# Crystals of two elements: computed density and volume per atom

We calculated the density and volume per atom of 8 crystals of two elements. The method was r2SCAN, and the program was VASP. The results are in the table. Unlike the other columns, the mean atomic mass was not computed. It was derived from the formula.

```
crystal             mean atomic mass (u)  density (g/cm³)  volume per atom (Å³)
LaSe (rock salt)                  108.94              6.4                  28.4
HgTe (rock salt)                  164.09              9.6                  28.4
CO2 (I-42d)                        14.67              3.2                   7.6
VO2 (rutile)                       27.65              4.7                   9.8
BN (R3m)                           12.41              2.2                   9.2
HfN (zinc blende)                  96.25             11.0                  14.5
ScIn3 (Cu3Au type)                 97.35              7.1                  22.7
Ta3N (Cu3Au type)                 139.21             15.1                  15.3
```

Density and mean atomic mass tended to rise together. A higher density usually came with a higher mean atomic mass. HfN went against this. Its density was higher than that of LaSe (11.0 g/cm³ against 6.4 g/cm³). Yet its mean atomic mass was lower: 96.25 u against 108.94 u. The volume per atom of LaSe was 28.4 Å³. For HfN it was 14.5 Å³. That difference explained the result. LaSe had the heavier atoms but was still the less dense of the two, because density is mass per atom over volume per atom. The highest density belonged to Ta3N. It came to 15.1 g/cm³. The lowest belonged to BN, at 2.2 g/cm³.